## Computed density and mean nearest-neighbour distance of selected crystals that contain copper

For 9 crystals that contain copper, the density and mean nearest-neighbour distance were calculated with PBEsol, using Quantum ESPRESSO, and are summarised in the table. The mean atomic mass follows directly from the formula of each crystal and is not a calculated result.

| crystal | structure | mean atomic mass (u) | density (g/cm³) | mean nearest-neighbour distance (Å) |
|---|---|---|---|---|
| La2YCu3O6 | C2/m | 54.4 | 5.4 | 1.9396 |
| CuAg2SbSe4 | Fmm2 | 89.6 | 6.0 | 2.4589 |
| CuSe | zinc blende | 71.3 | 6.0 | 2.3361 |
| CaCu2Sb2 | P-3m1 | 82.1 | 6.1 | 2.6725 |
| CuSe2 | Pa-3 | 73.8 | 6.7 | 2.4154 |
| Cr3CuN | Pm-3m | 46.7 | 7.4 | 2.0250 |
| NiCu9Pt2 | P4/mmm | 85.1 | 11.9 | 2.5280 |
| Cu2AgAu | P3m1 | 108.0 | 12.5 | 2.5866 |
| InCuAgIr | Pmmm | 119.6 | 13.0 | 2.7301 |

A higher mean atomic mass mostly goes with a larger mean nearest-neighbour distance. One departure from this is found for CuAg2SbSe4 compared with CaCu2Sb2. The mean atomic mass is higher for CuAg2SbSe4 (89.6 u against 82.1 u), but the mean nearest-neighbour distance is smaller (2.4589 Å against 2.6725 Å).

Calculations of this kind do not show whether all of these crystals can be made, and some of them exist only on paper.